**Volume per atom and density of states near the Fermi level for a set of crystals of space group R-3c**

The values below are calculated, not measured. They give the volume per atom and density of states near the Fermi level of 7 crystals of space group R-3c, from r2SCAN runs in VASP.

| crystal | volume per atom (Å³) | DOS within 0.2 eV of the Fermi level (states/eV per atom) |
|---|---|---|
| TiBiO3 | 12.098 | 0.39 |
| NiCl3 | 19.415 | 0.47 |
| Fe2Se3 | 16.183 | 0.52 |
| LiOsO3 | 9.863 | 0.52 |
| LiBiSe3 | 25.524 | 0.60 |
| NiBr3 | 23.411 | 0.82 |
| Ag2I3 | 32.239 | 1.08 |

The density of states near the Fermi level ranges from 0.39 states/eV per atom for TiBiO3 to 1.08 states/eV per atom for Ag2I3. The density of states near the Fermi level and the volume per atom tend to rise together. A higher density of states near the Fermi level usually comes with a larger volume per atom. Compare LiOsO3 and NiCl3: density of states near the Fermi level 0.52 states/eV per atom and 0.47 states/eV per atom, volume per atom 9.863 Å³ and 19.415 Å³. Here the crystal with the higher density of states near the Fermi level has the smaller volume per atom, against the trend.